We calculate the Debye temperature, elastic constant C33, lattice parameter c and elastic constant C44 of 11 crystals of space group R-3c that contain oxygen. We use PBEsol and run the calculations in VASP. The table below shows the results.

| crystal | elastic Debye temperature (K) | C33 (GPa) | c (Å) | C44 (GPa) |
|---|---|---|---|---|
| SeO3 | 731.2 | 320.74 | 12.29 | 190 |
| Ga2O3 | 600.8 | 341.24 | 13.46 | 80 |
| Rh2O3 | 552.7 | 312.60 | 13.82 | 164 |
| Ti2O3 | 672.6 | 331.85 | 13.89 | 97 |
| NbCuO3 | 400.9 | 277.73 | 14.26 | 56 |
| MgSiO3 | 652.7 | 149.41 | 14.48 | 45 |
| In2O3 | 422.9 | 209.68 | 14.55 | 61 |
| LiNO3 | 536.7 | 69.85 | 14.89 | 21 |
| InBO3 | 550.5 | 185.29 | 15.45 | 68 |
| NaNO3 | 354.0 | 31.79 | 16.44 | 15 |
| AgNO3 | 216.1 | 44.64 | 16.99 | 11 |

The Debye temperature and the lattice parameter c tend to move in opposite directions. A higher Debye temperature usually goes with a smaller lattice parameter c. An exception is InBO3 against NbCuO3. Its Debye temperature is higher (550.5 K against 400.9 K), yet its lattice parameter c is larger (15.45 Å against 14.26 Å). The mean Debye temperature is 368.9 K for the 3 crystals that contain nitrogen and 573.0 K for all others.